We ran RPBE calculations in Elk on 11 crystals of two elements, and what you see in the table are the resulting Fermi velocity and density of states near the Fermi level. Just so it's clear, the relaxation of the structures was done earlier, with PBE. The mean atomic mass column is just worked out from the formula of each crystal.

\begin{tabular}{lrrrr}
\hline
crystal & structure & mean atomic mass (u) & mean Fermi velocity (×10⁵ m/s) & DOS within 0.2 eV of the Fermi level (states/eV per atom) \\
\hline
NiSb & NiAs type & 90 & 6.0 & 0.5 \\
TaC & P6\_3/mmc & 96 & 6.2 & 0.4 \\
WMo2 & P-3m1 & 125 & 7.6 & 0.6 \\
AlFe & CsCl type & 41 & 3.1 & 1.1 \\
NbAl & R-3m & 60 & 4.7 & 0.7 \\
LaSm & R-3m & 145 & 1.0 & 4.2 \\
AlNi & CsCl type & 43 & 6.8 & 0.4 \\
Ta2W & P-3m1 & 182 & 4.6 & 1.0 \\
CoSi & CsCl type & 44 & 2.5 & 0.8 \\
TaAl & R-3m & 104 & 4.7 & 0.6 \\
NbSi2 & I4/mmm & 50 & 6.8 & 0.3 \\
\hline
\end{tabular}

The Fermi velocity spans from 1.0 ×10⁵ m/s for LaSm up to 7.6 ×10⁵ m/s for WMo2. There's a tendency here in the other direction. Where the Fermi velocity is higher, the density of states near the Fermi level is usually lower. Not every crystal fits, though. WMo2 has a Fermi velocity of 7.6 ×10⁵ m/s against 6.2 ×10⁵ m/s for TaC, but its density of states near the Fermi level, at 0.6 states/eV per atom, is higher than the 0.4 states/eV per atom of TaC.